We calculated the effective electron masses of 6 crystals that contain iodine with SCAN. The calculations were run in VASP, and the results are collected in the table below. All structures were first relaxed with PBEsol. Only then were the listed properties calculated, with a different method. The mean atomic mass needs no calculation of this kind, since it is fixed by the formula of each crystal.

```
crystal            electron mass (mₑ)  mean atomic mass (u)
BaI2 (Pnma)                     0.547                 130.4
NaSr2IO6 (Fm-3m)                0.504                  42.1
Mn2BiSbSe4I2 (Cm)               0.379                 101.0
KNaAgI3 (Pmm2)                  0.297                  91.8
CsRbTeI6 (F-43m)                0.249                 123.0
KCuAgI3 (Pmm2)                  0.233                  98.5
```

No clear connection between the mean atomic mass and the effective electron mass can be seen in these data. Of the crystals listed, BaI2 has the largest effective electron mass, at 0.547 mₑ, and KCuAgI3 has the smallest effective electron mass, at 0.233 mₑ.